## Calculated work function, density of states near the Fermi level, mean nearest-neighbour distance and surface energy of films with (010) faces

For 8 films with (010) faces, the work function, density of states near the Fermi level, mean nearest-neighbour distance and surface energy were calculated with PBEsol using VASP. The results are given in the table.

```
crystal        crystal structure    film  work function (eV)  DOS within 0.2 eV of the Fermi level (states/eV per atom)  mean nearest-neighbour distance (Å)  surface energy (J/m²)
NbW4(010)                   Fmmm   9.0 Å                4.80                                                       0.70                                 2.69                   3.36
TiNbMo2(010)                Imm2   4.4 Å                4.43                                                       1.29                                 2.56                   2.62
W3Si5Ge(010)                  Cm   9.1 Å                4.46                                                       0.54                                 2.53                   2.41
Al3NiRu2(010)               Cmmm  18.5 Å                4.85                                                       0.36                                 2.52                   2.48
TiPdSi2(010)              Pmc2_1   9.5 Å                4.71                                                       0.55                                 2.41                   1.55
NiPt5Si3(010)               Amm2  22.5 Å                5.21                                                       0.24                                 2.38                   1.71
PtIrSi2(010)              P2_1/m   5.3 Å                4.90                                                       0.44                                 2.35                   2.12
Hf4CN(010)                  Cmmm  11.3 Å                3.47                                                       0.71                                 2.21                   2.36
```

For most pairs of crystals in the table, the one with the higher surface energy also has the larger mean nearest-neighbour distance. One deviation concerns Hf4CN(010) and TiPdSi2(010): with 2.36 J/m² against 1.55 J/m², Hf4CN(010) has the higher surface energy, yet its mean nearest-neighbour distance, 2.21 Å, is smaller than the 2.41 Å of TiPdSi2(010).

Among the listed crystals, the surface energy is highest for NbW4(010) (3.36 J/m²) and lowest for TiPdSi2(010) (1.55 J/m²). Grouping the table by whether the crystals contain silicon gives a mean surface energy of 1.95 J/m² for those 4 crystals and 2.71 J/m² for the others.